For 9 point defects in crystals that contain oxygen, the substitution energy, change in volume per atom, distance to the site's neighbours and density of states near the Fermi level given below were computed with the unnamed plane-wave code at the PBE level.

| crystal | crystal structure | defect | substitution energy (eV) | change in volume (%) | mean distance to neighbours (Å) | DOS within 0.4 eV of the Fermi level (states/eV per atom) |
|---|---|---|---|---|---|---|
| ReMoO6 | P4mm | Nb-doped, cell of 32 atoms | -1.86 | 2.06 | 2.00 | 0.166 |
| InAg3O2 | R-3m | Ni-doped, cell of 24 atoms | 0.62 | -5.16 | 1.79 | 0.223 |
| Fe2TeO6 | P4_2/mnm | Se-doped, cell of 36 atoms | 1.80 | -0.90 | 1.95 | 0.479 |
| CuO | P4_2/mmc | H-doped, cell of 32 atoms | 1.86 | -1.29 | 1.82 | 0.533 |
| Al3In2CuO8 | Cm | Hg-doped, cell of 28 atoms | 2.65 | 0.53 | 2.37 | 0.130 |
| CoPdO2 | R-3m | Cl-doped, cell of 28 atoms | 2.95 | 4.03 | 2.13 | 0.395 |
| La6In2CO | P4/mmm | Cl-doped, cell of 40 atoms | 3.01 | 2.84 | 2.81 | 0.687 |
| HfTi2WO8 | Cmm2 | Mo-doped, cell of 24 atoms | 3.33 | 0.63 | 2.08 | 0.372 |
| In2CO | P3m1 | H-doped, cell of 36 atoms | 3.70 | 0.40 | 2.40 | 0.203 |

A higher substitution energy is, for the most part, accompanied by a larger distance to the site's neighbours. This tendency is not without exceptions. Although H-doped CuO has the higher substitution energy (1.86 eV against -1.86 eV for Nb-doped ReMoO6), its distance to the site's neighbours of 1.82 Å is smaller than that of Nb-doped ReMoO6, 2.00 Å. The highest substitution energy in the table, 3.70 eV, belongs to H-doped In2CO, and the lowest, -1.86 eV, to Nb-doped ReMoO6.

Defect energies are reported for neutral defects, with atoms exchanged against the pure elements.